## Table of degree of spin polarisation near the Fermi level and maximum atomic spin moment for crystals that contain cobalt

Calculated quantities: degree of spin polarisation near the Fermi level and maximum atomic spin moment. Set: 7 crystals that contain cobalt. Method: LDA. Program: SIESTA. Structures used in these calculations had been relaxed with PBEsol. Mean atomic mass is listed for reference. It is determined by the formula and not by the calculations.

| crystal | structure | mean atomic mass (u) | degree of spin polarisation (%) | max. spin moment of an atom (μB) |
|---|---|---|---|---|
| Co3Ni3Si2Ge | Pm | 53.5 | 24.73 | 0.51 |
| CoIr3Ru2 | Amm2 | 139.6 | 0.30 | 0.56 |
| CoRu | Pm | 80.0 | 2.67 | 1.12 |
| MnAl5Co2NiPt | Pm | 56.1 | 8.19 | 1.13 |
| AlCo2Cu2 | Imm2 | 54.4 | 37.41 | 1.42 |
| CrFeCo3Cu3 | P-4m2 | 59.4 | 8.60 | 2.68 |
| MnCoNiPd | Pmmm | 69.7 | 0.72 | 2.89 |

In general, where the degree of spin polarisation near the Fermi level is higher, the mean atomic mass is lower. The tendency does not hold for CoRu compared with MnCoNiPd. Although the degree of spin polarisation near the Fermi level of CoRu is higher (2.67 % against 0.72 %), its mean atomic mass, 80.0 u, is higher than the 69.7 u of MnCoNiPd. The largest value of degree of spin polarisation near the Fermi level is found for AlCo2Cu2, the smallest for CoIr3Ru2. The two values are 37.41 % and 0.30 %.